The table below lists the defect formation energy, maximum shift of a host atom and outward shift of the neighbours of 13 point defects in crystals that contain potassium, all calculated with PBE in the unnamed plane-wave code.

| crystal | crystal structure | defect | defect formation energy (eV) | max. shift of a host atom (Å) | mean outward shift of neighbours (Å) |
|---|---|---|---|---|---|
| KCrO2 | C2/m | K vacancy, cell of 31 atoms | 0.3 | 0.16 | 0.038 |
| K4ZnAs2 | R-3m | As-on-Zn antisite, cell of 28 atoms | 0.7 | 0.33 | -0.143 |
| RbK5S6 | Amm2 | S vacancy (site 1 of 2), cell of 35 atoms | 1.0 | 0.58 | -0.577 |
| KCrP2S7 | C2 | S vacancy (site 4 of 4), cell of 32 atoms | 1.0 | 0.42 | -0.219 |
| KIn9Co2 | P6/mmm | In vacancy (10-fold site), cell of 23 atoms | 1.1 | 0.17 | -0.049 |
| K2GeAs2 | Ibam | As vacancy, cell of 29 atoms | 1.4 | 0.31 | -0.117 |
| K5Te3 | I4/m | K vacancy (6-fold site), cell of 31 atoms | 1.6 | 0.65 | -0.124 |
| KSn2Cl5 | I4/mcm | Cl vacancy (1-fold site), cell of 31 atoms | 2.7 | 0.69 | -0.514 |
| K2RuMoO6 | P4/mmm | O vacancy (next to 2 Ru), cell of 29 atoms | 2.9 | 0.24 | 0.132 |
| CsKPdBr4 | Pmmm | K vacancy, cell of 27 atoms | 4.1 | 0.11 | 0.096 |
| KBa4Sb3O | I4/mcm | O vacancy, cell of 35 atoms | 5.3 | 0.34 | 0.313 |
| KNbO3 | P4mm | Nb vacancy, cell of 29 atoms | 13.2 | 0.91 | -0.184 |
| KLaTi2O6 | P4/mmm | Ti vacancy, cell of 39 atoms | 14.4 | 0.21 | 0.130 |

There is a rough trend in the table: a larger maximum shift of a host atom mostly comes with a smaller outward shift of the neighbours. Take the O vacancy in KBa4Sb3O (maximum shift of a host atom 0.34 Å, outward shift of the neighbours 0.313 Å) and the In vacancy in KIn9Co2 (maximum shift of a host atom 0.17 Å, outward shift of the neighbours -0.049 Å). The first has the larger maximum shift of a host atom, but its outward shift of the neighbours is larger, which goes against the trend.

The O vacancy in K2RuMoO6 and the K vacancy in KCrO2 are another exception: the O vacancy in K2RuMoO6 has the larger maximum shift of a host atom (0.24 Å against 0.16 Å), yet its outward shift of the neighbours is larger (0.132 Å against 0.038 Å). Of all the entries, the Nb vacancy in KNbO3 has the largest maximum shift of a host atom, at 0.91 Å, and the K vacancy in CsKPdBr4 has the smallest, at 0.11 Å.

Keep in mind that the defects are neutral and that their energies assume atoms are exchanged with the pure elements.